Calculated surface energy and mean nearest-neighbour distance: films with (110) faces that contain sulfur

Here you find 7 films with (110) faces that contain sulfur. For each of them, the surface energy and mean nearest-neighbour distance were calculated with Stillinger-Weber in LAMMPS, and the table shows the results.

| crystal | crystal structure | film | surface energy (J/m²) | mean nearest-neighbour distance (Å) |
|---|---|---|---|---|
| ZnS(110) | zinc blende | 9.5 Å | 1.19 | 2.34 |
| Zn2CdS3(110) | Cmc2_1 | 5.8 Å | 1.06 | 2.38 |
| CdZnS2(110) | I-42d | 7.9 Å | 1.03 | 2.40 |
| CdS(110) | zinc blende | 8.4 Å | 0.92 | 2.53 |
| Cd3SeS2(110) | Cmc2_1 | 6.3 Å | 0.86 | 2.54 |
| Cd2SeS(110) | I-42d | 8.4 Å | 0.85 | 2.55 |
| HgS(110) | zinc blende | 16.6 Å | 0.66 | 2.54 |

Of all crystals in the table, ZnS(110) has the highest surface energy (1.19 J/m²), and HgS(110) has the lowest surface energy (0.66 J/m²). On the whole, the surface energy falls as the mean nearest-neighbour distance rises: where the mean nearest-neighbour distance is larger, the surface energy is mostly lower. Not every pair fits. Take Cd2SeS(110) (mean nearest-neighbour distance 2.55 Å, surface energy 0.85 J/m²) and HgS(110) (mean nearest-neighbour distance 2.54 Å, surface energy 0.66 J/m²): Cd2SeS(110) has the larger mean nearest-neighbour distance, yet its surface energy is higher.